Here we have calculated the effective hole masses for 15 crystals of space group Pm, using PBE as the method and VASP as the program, and collected the results in a table. One column needs no calculation at all: the mean atomic mass comes straight from the formula of each crystal.

| crystal | mean atomic mass (u) | hole mass (mₑ) |
|---|---|---|
| ScGa2BN4 | 31 | 0.46 |
| ZrSi4Sn3S2O14 | 35 | 1.25 |
| Si13Ge3 | 36 | 0.19 |
| Mg3Cd5O8 | 48 | 0.52 |
| Ga3BSb4N8 | 51 | 0.76 |
| Y2ScIn3N6 | 54 | 0.68 |
| Ta3NbO10 | 57 | 2.14 |
| MgZn2CdSe4 | 73 | 0.32 |
| GeSnPb2Cl8 | 74 | 2.38 |
| Ga4Te2SeS | 81 | 0.83 |
| Sc2Sb2Te3Se3 | 95 | 0.68 |
| Zn2Pb2Se3S | 102 | 0.34 |
| In4Te2SeS | 103 | 0.86 |
| Cs3TlPb4Br12 | 120 | 3.14 |
| Cd2Pb2Te2SeS | 126 | 0.18 |

Reading down the column, we find that the effective hole mass is largest for Cs3TlPb4Br12, at 3.14 mₑ, and smallest for Cd2Pb2Te2SeS, at 0.18 mₑ. Knowing the effective hole mass of a crystal in this table does not tell us much about its mean atomic mass, since the two show no clear relation here.

It is worth remembering that such calculations say nothing about whether each of these crystals can be produced, and a few of them exist only on paper.